### Calculated mean nearest-neighbour distance, density and density of states near the Fermi level of crystals that contain tin

What follows is a set of 14 crystals that contain tin, with the mean nearest-neighbour distance, density and density of states near the Fermi level of each worked out by calculation with SCAN in VASP 6.6.1.

| crystal | mean nearest-neighbour distance (Å) | density (g/cm³) | DOS within 0.2 eV of the Fermi level (states/eV per atom) |
|---|---|---|---|
| SnSb (CsCl type) | 3.27 | 7.433 | 0.6 |
| Au3Sn (Fm-3m) | 2.90 | 15.695 | 0.2 |
| LiMgAuSn (F-43m) | 2.83 | 8.220 | 0.1 |
| SiSn2Pb5 (R3m) | 2.82 | 7.362 | 0.2 |
| AuSn (NiAs type) | 2.81 | 11.735 | 0.3 |
| CuSn4 (Ccce) | 2.76 | 7.515 | 0.4 |
| MgAuSn (half-Heusler) | 2.76 | 8.727 | 0.3 |
| GeSn2Pb (Pmm2) | 2.75 | 6.428 | 0.1 |
| NiAuSn4 (P4/mmm) | 2.74 | 9.139 | 0.4 |
| CuAg2Sn (P3m1) | 2.72 | 9.262 | 0.3 |
| Ge5SnPb4 (Imm2) | 2.71 | 6.982 | 0.1 |
| MgNi2Sn (Heusler) | 2.63 | 7.717 | 0.5 |
| GeSn (P-3m1) | 2.60 | 5.517 | 0.0 |
| Nb2SnC (P6_3/mmc) | 2.39 | 8.356 | 0.4 |

Of all the crystals here, SnSb has the largest mean nearest-neighbour distance, at 3.27 Å, and Nb2SnC the smallest mean nearest-neighbour distance, at 2.39 Å. As far as this table goes, the density and the mean nearest-neighbour distance seem to be unrelated.